**Formation energy and mean nearest-neighbour distance in crystals of 5 elements**

Calculations with r2SCAN+D3(BJ) in VASP provide the formation energy and mean nearest-neighbour distance of the 17 crystals of 5 elements compiled below.

<table>
<tr><th>crystal</th><th>formation energy (eV/atom)</th><th>mean nearest-neighbour distance (Å)</th></tr>
<tr><td>Bi4Sb4TeSe5S6 (Pm)</td><td>-0.36</td><td>2.8021</td></tr>
<tr><td>HfPt2TeSe3S2 (Cm)</td><td>-0.75</td><td>2.4951</td></tr>
<tr><td>Nb3WTeSe4S3 (Cm)</td><td>-0.94</td><td>2.5065</td></tr>
<tr><td>ZrHf2TeSe4S (Cm)</td><td>-1.52</td><td>2.6423</td></tr>
<tr><td>Hf2ReWSe3S5 (Pm)</td><td>-1.04</td><td>2.4691</td></tr>
<tr><td>TaNbTe2SeS (P3m1)</td><td>-0.76</td><td>2.6202</td></tr>
<tr><td>GaIn3Te2SeS (Cm)</td><td>-0.54</td><td>2.6281</td></tr>
<tr><td>Ge2Sn2TeSe4S3 (P3m1)</td><td>-0.26</td><td>2.5970</td></tr>
<tr><td>Sc4Sb3AsTe4Se8 (R3m)</td><td>-0.90</td><td>2.7410</td></tr>
<tr><td>Sc4SbAs3Te4Se8 (R3m)</td><td>-0.85</td><td>2.7227</td></tr>
<tr><td>ZrHfTeSeS2 (Cm)</td><td>-1.57</td><td>2.6245</td></tr>
<tr><td>W2Mo2TeSe3S4 (Pm)</td><td>-0.78</td><td>2.4600</td></tr>
<tr><td>ZrHfTeSeS2 (Pm)</td><td>-1.57</td><td>2.6249</td></tr>
<tr><td>TaNbW2Se3S5 (Pm)</td><td>-0.98</td><td>2.4598</td></tr>
<tr><td>Hf2Sn2Te3Se2S3 (Pm)</td><td>-0.85</td><td>2.6407</td></tr>
<tr><td>RbKSeBr3Cl3 (R3m)</td><td>-1.29</td><td>2.6968</td></tr>
<tr><td>ZrHf2Te2Se2S2 (C2)</td><td>-1.47</td><td>2.6364</td></tr>
</table>

With almost equal mean nearest-neighbour distance, 2.6281 Å for GaIn3Te2SeS and 2.6245 Å for ZrHfTeSeS2 (Cm), the two crystals still differ markedly in formation energy, at -0.54 eV/atom and -1.57 eV/atom. In this set, mean nearest-neighbour distance and formation energy do not appear to be related in any clear way.